### Crystals that contain cobalt: volume per atom and density

We calculated the volume per atom and density for 13 crystals that contain cobalt, using PBEsol in VASP, and collected the results in the table that follows. Unlike the other columns, the mean atomic mass follows from the formula alone.

| crystal | volume per atom (Å³) | mean atomic mass (u) | density (g/cm³) |
|---|---|---|---|
| Fe2CoNi (P-6m2) | 10.57 | 57.33 | 9.0 |
| Co2B (Pnma) | 8.47 | 42.89 | 8.4 |
| MnFe6CoPt2 (P4mm) | 11.85 | 83.91 | 11.8 |
| CoTe2 (CdI2 type) | 21.52 | 104.71 | 8.1 |
| ZrCo6Si3Ge3 (P-6m2) | 12.27 | 57.46 | 7.8 |
| Al4Co3Os (Im-3m) | 11.95 | 59.37 | 8.3 |
| TiTaCoRu (P4mm) | 14.09 | 97.20 | 11.5 |
| Co4BC (I422) | 8.24 | 43.09 | 8.7 |
| CoNi2O3 (P-3m1) | 8.78 | 37.39 | 7.1 |
| Co3PdSi3Ge (Pm) | 12.48 | 55.01 | 7.3 |
| GaCo4Ru3 (P4/mmm) | 11.72 | 76.08 | 10.8 |
| TlCo2Se2 (I4/mmm) | 18.84 | 96.04 | 8.5 |
| Co4NiGe (P-6m2) | 10.88 | 61.18 | 9.3 |

CoTe2 comes out with the largest volume per atom in the table, 21.52 Å³, while Co4BC has the smallest, 8.24 Å³. There is a tendency here: where the volume per atom is larger, the mean atomic mass is usually higher too. The tendency does not hold for every pair. Co3PdSi3Ge has the larger volume per atom (12.48 Å³ against 11.72 Å³ for GaCo4Ru3), yet its mean atomic mass of 55.01 u is lower than that of GaCo4Ru3, at 76.08 u.